## Mean nearest-neighbour distance and formation energy across crystals of space group P6_422

We ran MACE-MPA-0 calculations in MACE on 14 crystals of space group P6_422, and what you see in the table are the resulting mean nearest-neighbour distance and formation energy.

| crystal | mean nearest-neighbour distance (Å) | formation energy (eV/atom) |
|---|---|---|
| SnO2 | 1.95 | -1.44 |
| VSi2 | 2.47 | -0.49 |
| LuPO4 | 1.66 | -3.17 |
| VSn2 | 2.90 | 0.20 |
| NbSi2 | 2.59 | -0.57 |
| VGe2 | 2.60 | -0.16 |
| CrSn2 | 2.97 | 0.33 |
| WSn2 | 2.90 | 0.54 |
| MoSn2 | 2.88 | 0.22 |
| GeO2 | 1.75 | -1.74 |
| BSbO4 | 1.55 | -1.65 |
| CrSi2 | 2.45 | -0.32 |
| SiO2 | 1.62 | -2.97 |
| TaSi2 | 2.59 | -0.49 |

Among these crystals, CrSn2 has the largest mean nearest-neighbour distance, 2.97 Å, while BSbO4 has the smallest, 1.55 Å. Now compare mean nearest-neighbour distance with formation energy: crystals with a larger mean nearest-neighbour distance mostly have a higher formation energy too. If you compare NbSi2 with CrSi2, it goes against the trend. NbSi2 has the larger mean nearest-neighbour distance (2.59 Å against 2.45 Å), and still its formation energy (-0.57 eV/atom) is lower than that of CrSi2 (-0.32 eV/atom). Take SiO2 1.62 Å, GeO2 1.75 Å, SnO2 1.95 Å. Only one element changes, down the group, and the mean nearest-neighbour distance climbs step by step.